# Table of crystals that contain indium with their computed Debye temperature, minimum optical phonon frequency and mean nearest-neighbour distance

Let's start with the table. It holds the Debye temperature, minimum optical phonon frequency and mean nearest-neighbour distance of 13 crystals that contain indium, all computed with LDA in Quantum ESPRESSO.

```
crystal    structure  elastic Debye temperature (K)  min. optical phonon at Γ (cm⁻¹)  mean nearest-neighbour distance (Å)
In3As2P        I-4m2                          258.2                               49                                2.571
AlIn2As3       P-3m1                          259.4                               59                                2.705
In2AsP         I-42d                          268.4                               55                                2.546
In3AsP2        I-4m2                          279.0                               54                                2.541
SrIn2H2        P-3m1                          293.6                               89                                2.047
InP         wurtzite                          298.1                               50                                2.519
TaInNi2      Heusler                          314.5                              144                                2.613
InCuO2      P6_3/mmc                          344.8                               37                                1.889
ScInN2         P-4m2                          397.2                              161                                2.089
ScAlIn2N4       Cmmm                          636.8                              110                                2.165
InBN2          P-4m2                          666.3                              250                                1.761
Sc2AlInN4       P2/m                          742.1                              152                                2.158
InB2N3          P3m1                          744.7                              146                                1.606
```

As a rough pattern, crystals with a larger mean nearest-neighbour distance tend to have a lower Debye temperature, though not every pair follows it. TaInNi2 and In3AsP2 go against the trend. TaInNi2 has the larger mean nearest-neighbour distance of the two (2.613 Å versus 2.541 Å), but its Debye temperature of 314.5 K is higher than the 279.0 K we get for In3AsP2. Group the crystals into those that contain nitrogen, 5 of them, and the others. The mean Debye temperature is 637.4 K for the first group and 289.5 K for the second. Of all the crystals here, InB2N3 has the highest Debye temperature, at 744.7 K, and In3As2P has the lowest, at 258.2 K.